Band gap and density of crystals that contain tellurium from calculation

Here you find 14 crystals that contain tellurium with their band gap and density, each calculated with SCAN in VASP 6.6.1.

| crystal | structure | band gap (eV) | density (g/cm³) |
|---|---|---|---|
| PdTe2 | CdI2 type | 0.0 | 8.37 |
| TaTe4 | P4/mcc | 0.0 | 7.73 |
| ZnTe | wurtzite | 1.7 | 5.68 |
| HfTe | WC type | 0.0 | 11.13 |
| TlCu2Te2 | I4/mmm | 0.0 | 8.00 |
| PdPtTe2 | P-3m1 | 0.0 | 10.90 |
| K3SbTe4 | I-43m | 0.6 | 4.02 |
| SnTe | rock salt | 0.0 | 6.42 |
| Sn2TeSe | R-3m | 0.0 | 6.27 |
| HgTe | wurtzite | 0.0 | 7.96 |
| Cd2TeSe | P-4m2 | 0.8 | 5.66 |
| Al2CdTe4 | spinel | 1.1 | 5.51 |
| Cd4TeS3 | P-43m | 1.0 | 5.08 |
| Hg2TeS | P3m1 | 0.0 | 7.78 |

The density is highest for HfTe, at 11.13 g/cm³, and lowest for K3SbTe4, at 4.02 g/cm³. You can see a tendency for the density to be lower where the band gap is larger. ZnTe and K3SbTe4 go against the tendency. The band gap of ZnTe is larger (1.7 eV, compared with 0.6 eV), and still its density is higher: 5.68 g/cm³ compared with 4.02 g/cm³.